The following table gives 15 point defects in crystals that contain aluminium together with their density of states near the Fermi level and change in volume per atom, as obtained from PBE calculations run in CP2K 2026.2.

| crystal | crystal structure | defect | DOS within 0.4 eV of the Fermi level (states/eV per atom) | change in volume (%) |
|---|---|---|---|---|
| Ti3NbAl2C2 | P3m1 | 25% Ge | 0.5 | 5.45 |
| TiAl | P4/mmm | 25% Zr | 0.9 | 5.27 |
| SrAlSi | P-6m2 | Bi-doped, cell of 24 atoms | 0.4 | 3.06 |
| AlPt | P2_13 | Pb-doped, cell of 32 atoms | 0.1 | 2.75 |
| NbAlMoC | P-6m2 | 25% Cd | 0.5 | 2.59 |
| TiTaAl6 | P4/mmm | Pb-doped, cell of 32 atoms | 0.3 | 2.39 |
| YAl3 | Cu3Au type | Pb-doped, cell of 32 atoms | 0.3 | 2.02 |
| Ti6AlGaC2 | P4/mmm | 16.7% Mg | 0.7 | 1.68 |
| TiAl4W | I-4m2 | Hf-doped, cell of 24 atoms | 0.6 | 1.64 |
| Al3Ni5 | Cmmm | 10% Cu, −2% biaxial strain in the (001) plane | 0.5 | 0.73 |
| Al2AgPd | Heusler | 25% Si | 0.3 | 0.49 |
| AlCuRu2 | Pmn2_1 | 25% Ge | 1.0 | 0.38 |
| Nb4AlC3 | P6_3/mmc | 4.17% Hf | 0.3 | 0.36 |
| Nb2AlC | R-3m | 14.3% Ga | 0.5 | -0.10 |
| AlWN2 | P3m1 | 11.1% Co | 0.5 | -0.31 |

If you compare the density of states near the Fermi level with the change in volume per atom crystal by crystal, no clear trend appears. Ti3NbAl2C2 with 25% Ge stands out with the largest change in volume per atom in the table (5.45 %), while the smallest change in volume per atom belongs to AlWN2 with 11.1% Co (-0.31 %).